The following table reports calculated defect formation energy and maximum gap near the Fermi level for 7 fluorine interstitials, obtained with PBE in GPAW.

\begin{tabular}{lrrrr}
\hline
crystal & crystal structure & defect & defect formation energy (eV) & max. gap near the Fermi level (eV) \\
\hline
K2TiF6 & P-3m1 & F interstitial, cell of 28 atoms & 0.93 & 3.67 \\
AlGaF6 & R-3 & F interstitial, cell of 33 atoms & 1.67 & 3.62 \\
SiC & P6\_3mc & F interstitial, cell of 49 atoms & 2.14 & 1.84 \\
Ge3N4 & P6\_3/m & F interstitial, cell of 29 atoms & -0.58 & 1.70 \\
InCl & Cmcm & F interstitial, cell of 25 atoms & -2.12 & 1.56 \\
InP & zinc blende & F interstitial, cell of 33 atoms & -1.84 & 0.51 \\
Si & diamond & F interstitial, cell of 33 atoms & -1.26 & 0.44 \\
\hline
\end{tabular}

Of all entries, the defect formation energy is highest for the F interstitial in SiC, at 2.14 eV, and lowest for the F interstitial in InCl, at -2.12 eV. The defect formation energy and the maximum gap near the Fermi level are positively correlated: where the defect formation energy is higher, the maximum gap near the Fermi level is usually larger too. Comparing the F interstitial in SiC and the F interstitial in K2TiF6 shows a deviation from this behaviour, since the F interstitial in SiC combines a higher defect formation energy (2.14 eV against 0.93 eV) with a maximum gap near the Fermi level that is smaller (1.84 eV against 3.67 eV). Only neutral defects are considered here, and the energies assume that atoms are exchanged with the pure elements.